## Crystals that contain sulfur: volume per atom, band gap and density

The volume per atom, band gap and density given here for 7 crystals that contain sulfur came from r2SCAN+D3(BJ)-ATM calculations run in the unnamed code. Mean atomic masses were taken from the formulas, not from the calculations.

| crystal | structure | mean atomic mass (u) | volume per atom (Å³) | band gap (eV) | density (g/cm³) |
|---|---|---|---|---|---|
| CdS | wurtzite | 72.2 | 25.102 | 1.7 | 4.78 |
| HfVS4 | P-3m1 | 59.6 | 20.105 | 0.0 | 4.92 |
| Cu2ZnSnS4 | I-42m | 54.9 | 19.570 | 0.4 | 4.66 |
| ZrVS4 | P-3m1 | 45.1 | 20.236 | 0.0 | 3.70 |
| TiVS4 | P-3m1 | 37.8 | 18.414 | 0.0 | 3.41 |
| TiS2 | I4_1/amd | 37.3 | 19.593 | 0.0 | 3.16 |
| H3C4S2NO | P-1 | 13.2 | 12.344 | 1.3 | 1.78 |

A higher density tended to go with a higher mean atomic mass in this table. An example that did not follow was HfVS4 against CdS. The density was 4.92 g/cm³ for HfVS4 and 4.78 g/cm³ for CdS, yet the mean atomic mass of HfVS4 (59.6 u) was lower than that of CdS (72.2 u). CdS is the less dense of the two although its atoms are heavier. The reason is that they take up more room, with a volume per atom of 25.102 Å³ against 20.105 Å³ for HfVS4. For the series TiVS4 3.41 g/cm³, ZrVS4 3.70 g/cm³, HfVS4 4.92 g/cm³, where one element was replaced by the next heavier one in its group each time, the density rose throughout. The highest density in the table belonged to HfVS4 (4.92 g/cm³), the lowest to H3C4S2NO (1.78 g/cm³).